This table holds calculated mean nearest-neighbour distance and formation energy for 15 crystals that contain cobalt. The calculations used r2SCAN as implemented in VASP 6.6.1. Unlike the other columns, the mean atomic mass follows directly from the formula. Not all crystals here are known to be makeable. Some exist only as calculated structures.

| crystal | structure | mean nearest-neighbour distance (Å) | mean atomic mass (u) | formation energy (eV/atom) |
|---|---|---|---|---|
| CoHO2 | Cmcm | 1.553 | 23.0 | −1.2187 |
| Co2GeO4 | spinel | 1.864 | 36.4 | −1.4563 |
| Al4CoNi2Pt | P4/mmm | 2.496 | 59.9 | −0.7236 |
| Mn4Co8Pb3Sb | Pm-3m | 2.589 | 89.7 | 0.0688 |
| Co2SiGe | P2_1 | 2.319 | 54.6 | −0.2568 |
| GaCo | CsCl type | 2.462 | 64.3 | −0.1994 |
| ZrCoRuSi2 | I-4m2 | 2.431 | 61.5 | −0.7846 |
| Ti3Co2Si3 | Cmcm | 2.354 | 43.2 | −0.7502 |
| Co6Ni2Si3Ge | Pm | 2.310 | 52.3 | −0.3125 |
| Co4PtGe | P-6m2 | 2.425 | 83.9 | 0.0564 |
| Al7CoNi4Pt2 | Pm | 2.491 | 62.3 | −0.7615 |
| Al9CoNi5 | R3 | 2.413 | 39.7 | −0.6132 |
| CoAg2Bi | Heusler | 2.944 | 120.9 | 0.4676 |
| Co6WMo | P-6m2 | 2.482 | 79.2 | 0.0934 |
| TiCoSb | half-Heusler | 2.535 | 76.2 | −0.6796 |

A higher formation energy mostly goes with a higher mean atomic mass in this table. Al9CoNi5 runs against this: its formation energy is higher than that of ZrCoRuSi2 (−0.6132 eV/atom against −0.7846 eV/atom), yet its mean atomic mass is lower (39.7 u against 61.5 u). The same holds for Co6Ni2Si3Ge against Al7CoNi4Pt2: formation energy −0.3125 eV/atom against −0.7615 eV/atom, hence higher for Co6Ni2Si3Ge, while the mean atomic mass of Co6Ni2Si3Ge (52.3 u) is lower than the 62.3 u of Al7CoNi4Pt2. Of all entries, CoAg2Bi shows the highest formation energy (0.4676 eV/atom) and Co2GeO4 the lowest formation energy (−1.4563 eV/atom).